The minimum direct gaps of 6 crystals of space group P-3m1 that contain selenium were computed with Elk 10.4.9, using LDA, and are shown in the following table. Structural relaxation was done beforehand, with r2SCAN+D3(BJ). Unlike the other columns, the mean atomic mass is taken from the formula, not from the calculations.

```json
[
  {"crystal": "WTeSe", "mean atomic mass (u)": 130, "minimum direct gap (eV)": 1.265},
  {"crystal": "Zr3Se4S2", "mean atomic mass (u)": 73, "minimum direct gap (eV)": 0.623},
  {"crystal": "BeSe", "mean atomic mass (u)": 44, "minimum direct gap (eV)": 4.084},
  {"crystal": "HfSnSe4", "mean atomic mass (u)": 102, "minimum direct gap (eV)": 0.907},
  {"crystal": "Sn3Se4S2", "mean atomic mass (u)": 82, "minimum direct gap (eV)": 0.815},
  {"crystal": "MoTeSe", "mean atomic mass (u)": 101, "minimum direct gap (eV)": 1.212}
]
```

The largest minimum direct gap in the table belongs to BeSe, at 4.084 eV. The smallest belongs to Zr3Se4S2, at 0.623 eV. Knowing the mean atomic mass of a crystal in this table tells little about its minimum direct gap.